The table summarizes PBE+D3(BJ) results from GPAW 26.7.0 for the work function, density of states near the Fermi level and energy above the bulk of 9 sheets that contain tellurium.

```
crystal             form  work function (eV)  DOS within 0.2 eV of the Fermi level (states/eV per atom)  energy above the bulk (J/m²)
ZrSnTe4     single layer               5.145                                                       0.33                           0.4
NbSnTe2Se2      2 layers               5.143                                                       0.35                           0.5
TaSnTe4         2 layers               4.950                                                       0.32                           0.5
CrMoGe2Te6      2 layers               4.832                                                       0.29                           0.5
TiTaTe2S2       2 layers               4.694                                                       0.58                           0.6
ZrTiPTe2    single layer               4.952                                                       0.48                           0.6
ZrHfNbTe6   single layer               4.624                                                       0.53                           0.6
Ge2P2Te         2 layers               5.042                                                       0.40                           0.7
IrTe2           2 layers               4.818                                                       0.68                           1.1
```

Broadly, crystals with a higher density of states near the Fermi level also tend to have a higher energy above the bulk. ZrSnTe4 does not fit this tendency: its density of states near the Fermi level is higher than that of CrMoGe2Te6 (0.33 states/eV per atom against 0.29 states/eV per atom), yet its energy above the bulk is lower (0.4 J/m² against 0.5 J/m²).